Table of density, lattice parameter c and band gap, crystals of space group R3 that contain oxygen

The table below lists density, lattice parameter c and band gap for 9 crystals of space group R3 that contain oxygen. All values were calculated with LDA in CP2K 2026.2.

```json
[
  {"crystal": "ScAlBi2O6", "density (g/cm³)": 8.11, "c (Å)": 13.70, "band gap (eV)": 2.752},
  {"crystal": "Ag2BiSbO6", "density (g/cm³)": 7.87, "c (Å)": 14.95, "band gap (eV)": 0.000},
  {"crystal": "Al2SnPbO6", "density (g/cm³)": 7.47, "c (Å)": 13.53, "band gap (eV)": 1.203},
  {"crystal": "CdCo2SnO6", "density (g/cm³)": 7.22, "c (Å)": 13.81, "band gap (eV)": 0.537},
  {"crystal": "LaAlGa2O6", "density (g/cm³)": 6.28, "c (Å)": 13.66, "band gap (eV)": 3.067},
  {"crystal": "MgZnGeSnO6", "density (g/cm³)": 6.10, "c (Å)": 13.73, "band gap (eV)": 2.509},
  {"crystal": "Ti2ZnCdO6", "density (g/cm³)": 5.76, "c (Å)": 14.09, "band gap (eV)": 3.094},
  {"crystal": "CaMgSn2O6", "density (g/cm³)": 5.53, "c (Å)": 14.37, "band gap (eV)": 2.867},
  {"crystal": "Mg2TiSnO6", "density (g/cm³)": 4.91, "c (Å)": 13.84, "band gap (eV)": 3.291}
]
```

The trend is negative. Crystals whose density is higher usually show a smaller band gap. ScAlBi2O6 and CdCo2SnO6 go against this. ScAlBi2O6 has the higher density (8.11 g/cm³ against 7.22 g/cm³), yet its band gap is larger: 2.752 eV against 0.537 eV.